### Crystals of space group P-3m1 that contain platinum compared by Grüneisen parameter, bulk modulus and volume per atom

For 6 crystals of space group P-3m1 that contain platinum we calculated Grüneisen parameter, bulk modulus and volume per atom with PBEsol, using VASP 6.6.1, and collected the results in the table.

| crystal | Grüneisen parameter at 300 K | bulk modulus (GPa) | volume per atom (Å³) |
|---|---|---|---|
| Cs2PtC2 | 1.36 | 38.2 | 28.22 |
| Rb2PtC2 | 1.26 | 40.3 | 25.73 |
| K2PtC2 | 1.21 | 43.4 | 23.44 |
| CuPtSb2 | 1.98 | 109.2 | 19.84 |
| Sc3Au2Pt | 2.50 | 128.3 | 18.36 |
| Sc3AuPt2 | 2.49 | 138.6 | 17.85 |

The order by volume per atom is the exact reverse of the order by bulk modulus for every crystal in the table. Replacing one element by its heavier group neighbours, as in K2PtC2 43.4 GPa, Rb2PtC2 40.3 GPa, Cs2PtC2 38.2 GPa, decreases the bulk modulus each time.